Values of minimum direct gaps for 15 crystals of three elements are given below. They were computed with VASP using TPSS. Input structures: relaxed with r2SCAN+D3(BJ). The mean atomic mass is not a calculated result. It follows from the chemical formula.

```
crystal     structure  mean atomic mass (u)  minimum direct gap (eV)
PHF2       P2_12_12_1                 17.49                     3.42
GaB3N4           C2/m                 19.77                     1.98
MgSn5O6            Pm                 59.49                     1.18
WMo3S8           Imm2                 60.68                     1.55
HfSn3S8          C2/m                 65.92                     1.19
Sn2SeS3          C2/m                 68.76                     1.20
MoSeS             R3m                 68.99                     1.58
PtSnS4           P3m1                 73.67                     1.63
Zr4Se7S            Pm                 79.15                     0.43
Sn3Se4S2         P3m1                 81.79                     1.09
Sn2Se3S            Cm                 84.40                     1.03
Sn2Se3S            Pc                 84.40                     0.93
Sn4Se7S            Pm                 88.31                     0.83
In4Se3S            Cm                 91.03                     0.67
Bi2Sb4Te9       P-3m1                136.89                     0.27
```

The data show a general tendency for mean atomic mass to fall as minimum direct gap rises. The tendency does not hold for PtSnS4 compared with MgSn5O6. Although PtSnS4 has the larger minimum direct gap (1.63 eV, against 1.18 eV for MgSn5O6), its mean atomic mass of 73.67 u is higher than the 59.49 u of MgSn5O6.